## Table of Debye temperature and density for crystals that contain cobalt

What follows is a table of Debye temperature and density for 14 crystals that contain cobalt, computed with MACE at the MACE-MPA-0 level.

```
crystal       structure  elastic Debye temperature (K)  density (g/cm³)
TiCo2Ir          P4/mmm                          416.8           11.674
CoAg3        Cu3Au type                          252.3            9.631
FeCo3Ni3Pt        P-4m2                          447.8           10.668
FeCoNi             P3m1                          413.1            8.487
MnFe2Co            Imma                          467.1            8.051
Co6Ni2SiGe3          Pm                          443.7            8.706
CoCu2Pt            Pmmm                          315.7           12.331
CoCuSbAs           P3m1                          271.6            8.014
ScVMnCo            P4mm                          390.3            6.421
Fe2CoPd            Pmmm                          302.8            8.950
CoNi2Ge6           Immm                          310.7            7.184
Co6NiRu            Pmm2                          477.0            9.410
Fe2CoNi            Pmmm                          365.5            8.293
Mn3Ga2Co6Si      I4/mmm                          500.5            8.212
```

The Debye temperature ranges from 252.3 K for CoAg3 up to 500.5 K for Mn3Ga2Co6Si. There is no evident connection between the density and the Debye temperature of the crystals listed here.

Not every crystal here is known to be makeable, since calculations of this kind do not settle that question, and some exist only on paper.